## Computed volume per atom and density for crystals of space group Pmm2

For 9 crystals of space group Pmm2, the volume per atom and density given below were calculated at the PBE level using the unnamed code.

```
crystal       volume per atom (Å³)  density (g/cm³)
IrRu11                       13.82           13.058
RhRu5                        13.80           12.197
Co11Ru                       11.16            9.294
In4Ni6CuPd                   16.51            8.225
NbSnPb2O6                    16.46            7.285
Zr3Co2Ni2Si5                 15.75            5.707
Li3Al2Pd3                    14.37            5.690
Al4SbAs3                     25.03            3.768
Si7C                         17.50            2.474
```

Of all entries, the density is highest for IrRu11, at 13.058 g/cm³, and lowest for Si7C, at 2.474 g/cm³. As a rule, though not without exception, the crystals with a larger volume per atom show a lower density. The tendency does not hold for In4Ni6CuPd compared with Li3Al2Pd3. Although the volume per atom of In4Ni6CuPd is larger, 16.51 Å³ as opposed to 14.37 Å³, its density of 8.225 g/cm³ is higher than the 5.690 g/cm³ of Li3Al2Pd3. That In4Ni6CuPd is denser than Li3Al2Pd3 while having the larger volume per atom is explained by atomic mass alone. Its atoms average 82 u, whereas those of Li3Al2Pd3 average 49 u. The comparison of IrRu11 with Co11Ru yields a further exception. Of the two, IrRu11 has the larger volume per atom, 13.82 Å³ as opposed to 11.16 Å³. Its density, however, is higher: 13.058 g/cm³ for IrRu11 against 9.294 g/cm³ for Co11Ru. The atoms of IrRu11 are heavier on average than those of Co11Ru, at 109 u against 62 u. This accounts for the greater density of IrRu11, even though each of its atoms occupies more volume. Of the crystals listed, 3 contain ruthenium. Their mean density is 11.516 g/cm³, while that of the others is 5.525 g/cm³.